## Data set of crystals that contain selenium: minimum optical phonon frequency and Poisson's ratio

This table lists the minimum optical phonon frequency and Poisson's ratio of 9 crystals that contain selenium. All values were calculated with GFN1-xTB in tblite.

| crystal | min. optical phonon at Γ (cm⁻¹) | Poisson's ratio |
|---|---|---|
| LiW6Se8 (R-3) | -83.8 | 0.33 |
| ZnPb4Se5 (I4/mmm) | 22.2 | 0.33 |
| CdPb4Se5 (I4/mmm) | 22.0 | 0.32 |
| NbMo3Se8 (Pmm2) | 12.0 | 0.31 |
| ZnPb3Te3Se (P4/mmm) | -61.0 | 0.30 |
| Mo6SbSe8 (R-3) | 66.2 | 0.29 |
| HfW3Se8 (P1) | 59.8 | 0.26 |
| WSeS (P-3m1) | 22.9 | 0.23 |
| WSe2 (P6_3/mmc) | 23.6 | 0.21 |

Of the crystals in the table, 4 contain tungsten. Their Poisson's ratio averages 0.26, while the other crystals average 0.31. Across the table, a higher Poisson's ratio tends to go with a lower minimum optical phonon frequency. ZnPb4Se5 and ZnPb3Te3Se are an example where the tendency fails: the Poisson's ratio of ZnPb4Se5 is higher (0.33 against 0.30), and still its minimum optical phonon frequency, 22.2 cm⁻¹, is higher than the -61.0 cm⁻¹ found for ZnPb3Te3Se.

When a frequency in the phonon table is negative, read it as imaginary. This indicates that the crystal is not stable in the structure we computed.